**Crystals that contain selenium: calculated band gaps**

Using the unnamed code with HSE06, we computed the band gaps of 17 crystals that contain selenium, and the table reports the results. The geometries were taken from a preceding relaxation with PBE. Only the mean atomic mass is not a computed quantity here, as it is determined by the formula. Whether each of these crystals can actually be made is not shown by such calculations. Some of them are known only on paper.

| crystal | structure | mean atomic mass (u) | band gap (eV) |
|---|---|---|---|
| MgMnSe2 | P-4m2 | 59.3 | 3.4 |
| MnSe | R-3m | 67.0 | 2.5 |
| NbCu3Se3S | R3m | 69.1 | 2.3 |
| NbCu3Se4 | P-43m | 74.9 | 2.3 |
| NbAg3Se4 | P-43m | 91.6 | 2.2 |
| AlCuSe2 | I-42d | 62.1 | 2.1 |
| LiYTeSe | P3m1 | 75.6 | 1.7 |
| ZnCd2HgSe4 | Pc | 100.8 | 1.1 |
| Cd6Te3SeS2 | P31m | 100.0 | 0.9 |
| Zn4CdHg3Se8 | R3m | 100.5 | 0.8 |
| Y3Au3Se4S2 | R3 | 103.1 | 0.7 |
| Y3Au3Se5S | R3 | 107.0 | 0.7 |
| YAuSe2 | P3m1 | 111.0 | 0.6 |
| MnCdSe2 | I4_1/amd | 81.3 | 0.6 |
| Hg2TeSe | P-4m2 | 151.9 | 0.0 |
| HgSe | zinc blende | 139.8 | 0.0 |
| NdSe | rock salt | 111.6 | 0.0 |

A larger band gap is mostly accompanied by a lower mean atomic mass in this set, though not in every case. ZnCd2HgSe4 runs against this trend. Its band gap is larger than that of MnCdSe2 (1.1 eV against 0.6 eV), yet its mean atomic mass is higher (100.8 u against 81.3 u). Taking only the 3 crystals that contain niobium, the mean band gap comes to 2.3 eV. Over all other entries it is 1.1 eV.